Calculated values of the volume per atom and Poisson's ratio are given below for 9 crystals of space group R-3m. They were obtained with PBEsol, using VASP 6.6.1.

| crystal | volume per atom (Å³) | Poisson's ratio |
|---|---|---|
| K3Cu3P2 | 22.488 | 0.302 |
| AuIrSe2 | 21.925 | 0.377 |
| In2AsP | 21.465 | 0.318 |
| Cs2HgS2O6 | 17.753 | 0.384 |
| Zn2SeS | 17.056 | 0.295 |
| MgPd | 16.059 | 0.362 |
| Y3InN4 | 13.837 | 0.250 |
| NaTaN2 | 11.821 | 0.213 |
| NbAlC2 | 10.332 | 0.266 |

The values of the volume per atom extend from 10.332 Å³, obtained for NbAlC2, up to 22.488 Å³, obtained for K3Cu3P2. Crystals with a larger volume per atom tend to have a higher Poisson's ratio as well. An exception is provided by K3Cu3P2 and Cs2HgS2O6. The volume per atom is larger for K3Cu3P2, at 22.488 Å³ compared with 17.753 Å³, yet the Poisson's ratio of K3Cu3P2 is lower, at 0.302 compared with 0.384.